The table below lists the c-axis lattice thermal conductivity at 300 K and Debye temperature of 13 crystals of space group I-42d, calculated with PET-OMAD-S in UPET.

| crystal | c-axis lattice thermal conductivity at 300 K (W/(m K)) | elastic Debye temperature (K) |
|---|---|---|
| GaAlP2 | 36.9 | 446.0 |
| ZnBeS2 | 20.3 | 476.1 |
| ZnGeAs2 | 16.3 | 308.6 |
| MgCdO2 | 13.3 | 344.3 |
| NaPN2 | 12.3 | 785.5 |
| GeO2 | 11.3 | 307.1 |
| SiS2 | 10.4 | 298.4 |
| SiO2 | 9.8 | 479.2 |
| InCuSe2 | 5.8 | 215.3 |
| CdGeAs2 | 5.7 | 247.0 |
| SiSe2 | 3.9 | 215.3 |
| GaAgTe2 | 2.0 | 183.0 |
| AgGaS2 | 1.7 | 250.9 |

The lowest Debye temperature is obtained for GaAgTe2 (183.0 K) and the highest Debye temperature for NaPN2 (785.5 K). Where a crystal has a higher Debye temperature than another, its c-axis lattice thermal conductivity at 300 K is in most cases higher as well. An exception is found for SiO2 and ZnGeAs2: SiO2 has the higher Debye temperature of the two (479.2 K against 308.6 K), yet its c-axis lattice thermal conductivity at 300 K is lower (9.8 W/(m K) against 16.3 W/(m K)).